The table below gives the electron affinity, ionisation energy and minimum direct gap of 8 films with (100) faces, calculated with PBEsol in SIESTA. The structures used here had already been relaxed with another method, HSE06.

```
crystal           crystal structure    film  electron affinity (eV)  ionisation energy (eV)  minimum direct gap (eV)
Zn3Hg2Se5(100)                 Imm2   6.2 Å                    4.06                   5.643                    1.586
Ag2SiSe3(100)                Cmc2_1  12.0 Å                    4.08                   5.324                    1.307
GaAg2BS4(100)                   I-4   5.5 Å                    3.58                   5.240                    1.755
CdAg2SiTe4(100)               I-42m   9.4 Å                    4.57                   5.073                    0.641
InAg2BS4(100)                   I-4  13.9 Å                    3.69                   5.038                    1.385
MgSn2Pb2Se5(100)               Imm2   8.3 Å                    3.34                   4.401                    1.126
LaZnPO(100)                  P4/nmm   6.0 Å                    2.90                   3.675                    0.931
Sr2MgSb2(100)                Cmc2_1   7.1 Å                    3.08                   3.367                    0.303
```

The largest minimum direct gap in the table belongs to GaAg2BS4(100), at 1.755 eV, and the smallest to Sr2MgSb2(100), at 0.303 eV. You will see that ionisation energy and minimum direct gap tend to rise together: where the ionisation energy is higher, the minimum direct gap is mostly larger as well.

The tendency does not hold everywhere. Take CdAg2SiTe4(100) and MgSn2Pb2Se5(100): CdAg2SiTe4(100) has the higher ionisation energy, 5.073 eV against 4.401 eV, but its minimum direct gap of 0.641 eV is smaller than the 1.126 eV of MgSn2Pb2Se5(100). With 5.073 eV and 5.038 eV, CdAg2SiTe4(100) and InAg2BS4(100) are almost equal in ionisation energy, yet the minimum direct gap is 0.641 eV for CdAg2SiTe4(100) and 1.385 eV for InAg2BS4(100).